Calculated density and volume per atom for crystals that contain tellurium

This table covers density and volume per atom for 10 crystals that contain tellurium. The numbers come from calculations. They were run in VASP 6.6.1 with PBEsol. The atomic mass values are not results of the calculations. They follow from the composition in the formula.

| crystal | structure | density (g/cm³) | volume per atom (Å³) | mean atomic mass (u) |
|---|---|---|---|---|
| CdAu2GeTe4 | Amm2 | 7.3 | 31.0 | 136 |
| Te8S | C2 | 6.3 | 30.7 | 117 |
| Sn7TeSe6 | C2/m | 6.3 | 27.0 | 102 |
| ScSnSbTe4 | F222 | 6.0 | 31.4 | 114 |
| Zn6Te3Se2S | P31m | 5.4 | 24.6 | 80 |
| Ge5Te3S2 | I4/mmm | 5.8 | 23.3 | 81 |
| TeSe | P1 | 6.2 | 27.8 | 103 |
| Sb2As2Te3S3 | Cm | 5.6 | 26.0 | 87 |
| NiPb2TeSe2 | P3m1 | 8.7 | 24.0 | 126 |
| NaBiTe2 | Fdd2 | 6.4 | 31.8 | 122 |

The density tends to follow the mean atomic mass. Crystals whose mean atomic mass is higher mostly have a density that is higher. ScSnSbTe4 and Sn7TeSe6 break this trend. ScSnSbTe4 has the higher mean atomic mass of the two, 114 u against 102 u. Yet its density is lower: 6.0 g/cm³ against 6.3 g/cm³.

Density depends on two things: mean atomic mass and volume per atom. ScSnSbTe4 wins on mass, since its atoms are heavier. It loses on volume, at 31.4 Å³ against 27.0 Å³ for Sn7TeSe6. The volume wins, so ScSnSbTe4 is less dense. The top value of the density belongs to NiPb2TeSe2: 8.7 g/cm³. The bottom value belongs to Zn6Te3Se2S: 5.4 g/cm³. Group the crystals by whether they contain sulfur. The 4 that do average 5.8 g/cm³ in density. The others average 6.8 g/cm³.